Listed here are 17 crystals of space group Cm with their formation energy, minimum optical phonon frequency and volume per atom, each obtained from a MACE-MPA-0 calculation in MACE.

| crystal | formation energy (eV/atom) | min. optical phonon at Γ (cm⁻¹) | volume per atom (Å³) |
|---|---|---|---|
| Sc2TiGeO7 | −3.092 | 117 | 13.19 |
| Ca3Ti2SnO9 | −2.927 | −29 | 13.49 |
| ZnSiO3 | −2.117 | 69 | 10.46 |
| HfTi3VN5 | −1.638 | 122 | 9.87 |
| Ta5WN3 | −0.795 | 75 | 13.38 |
| Al3Ga3PN5 | −0.768 | 128 | 12.65 |
| TaNb3As4 | −0.609 | 105 | 17.47 |
| Na3Tl2Ag3Se4 | −0.526 | 19 | 28.59 |
| TaNb2VC2 | −0.521 | 120 | 13.29 |
| NiPd2Sn4 | −0.384 | 69 | 20.31 |
| Al5SbAs5P | −0.357 | 37 | 23.75 |
| AlGa4SbAs4 | −0.320 | 50 | 24.72 |
| Ga2Ni3Sn2 | −0.253 | 82 | 16.47 |
| GaIn5SbAs5 | −0.227 | 42 | 29.79 |
| In3SbAsP | −0.185 | 39 | 30.39 |
| W4MoC5 | −0.114 | 117 | 10.25 |
| GeSnPb5C5 | 1.176 | 54 | 20.24 |

For volume per atom, the range runs from 9.87 Å³ for HfTi3VN5 up to 30.39 Å³ for In3SbAsP. Crystals with a higher minimum optical phonon frequency mostly have a smaller volume per atom, though not in every case.

The trend does not hold for AlGa4SbAs4 and Ca3Ti2SnO9. Although AlGa4SbAs4 has the higher minimum optical phonon frequency (50 cm⁻¹ against −29 cm⁻¹), its volume per atom is larger: 24.72 Å³ against 13.49 Å³. Taking the 4 crystals that contain antimony separately, their mean volume per atom is 27.16 Å³, and that of the others 15.36 Å³. Where the phonon table shows a negative frequency, the frequency is in fact imaginary. This indicates that the structure is not stable in its present form.